## Comparing crystals of space group Cm that contain sulfur by shear moduli

Below you will find 11 crystals of space group Cm that contain sulfur. Their shear moduli were calculated with Stillinger-Weber, and LAMMPS was the program used. The column with the mean atomic mass is worked out from the formula and is not an output of the calculations.

| crystal | shear modulus (GPa) | mean atomic mass (u) |
|---|---|---|
| CdHg4Te4S | 16.11 | 146 |
| Zn3CdTe2SeS | 29.56 | 84 |
| Hg5SeS4 | 22.99 | 121 |
| ZnCd4Se4S | 32.92 | 86 |
| Cd6TeSe3S2 | 31.61 | 92 |
| Hg7Te5S2 | 15.79 | 150 |
| Cd3TeSeS | 28.69 | 96 |
| Zn3Cd3Te2Se3S | 30.32 | 88 |
| Cd6Te3SeS2 | 26.09 | 100 |
| ZnHg3Te2SeS | 18.11 | 129 |
| Zn4CdSeS4 | 31.46 | 58 |

The highest shear modulus belongs to ZnCd4Se4S, at 32.92 GPa. At the other end sits Hg7Te5S2, whose shear modulus of 15.79 GPa is the lowest in the table. As a general pattern, the shear modulus tends to be lower where the mean atomic mass is higher. Some crystals may not follow it. Not every pair follows it. Compare Cd6TeSe3S2 and Zn3CdTe2SeS: the mean atomic mass of Cd6TeSe3S2 is 92 u, that of Zn3CdTe2SeS is 84 u, but for the shear modulus we find 31.61 GPa for Cd6TeSe3S2 and 29.56 GPa for Zn3CdTe2SeS, so the shear modulus of Cd6TeSe3S2 is higher. If we average separately, the 4 crystals that contain mercury reach a mean shear modulus of 18.25 GPa, and the rest reach 30.09 GPa.